Crystals of three elements: calculated density and volume per atom

The values below are density and volume per atom of 8 crystals of three elements, computed with PBEsol as implemented in the unnamed code. The mean atomic mass is not a calculated result but follows from the formula.

| crystal | density (g/cm³) | volume per atom (Å³) | mean atomic mass (u) |
|---|---|---|---|
| SiSnC8 (P1) | 4.94 | 8.2 | 24.29 |
| WMoC2 (Pmm2) | 12.33 | 10.2 | 75.95 |
| YSc2N3 (P2_1/m) | 5.01 | 12.2 | 36.81 |
| ZrNbO4 (C2/m) | 5.20 | 13.2 | 41.35 |
| CrW3O12 (Pmm2) | 6.13 | 13.5 | 49.72 |
| BaCuF4 (Cmc2_1) | 5.36 | 14.3 | 46.14 |
| Mg4Ag3Au (Im-3m) | 7.31 | 17.5 | 77.22 |
| TaVSe8 (P422) | 6.76 | 21.2 | 86.37 |

Most crystals with a larger volume per atom also show a higher mean atomic mass, although the pattern is not strict. Against this tendency, ZrNbO4 combines a larger volume per atom than WMoC2 (13.2 Å³ against 10.2 Å³) with a mean atomic mass that is lower (41.35 u against 75.95 u). The largest volume per atom in the table belongs to TaVSe8 (21.2 Å³), the smallest to SiSnC8 (8.2 Å³).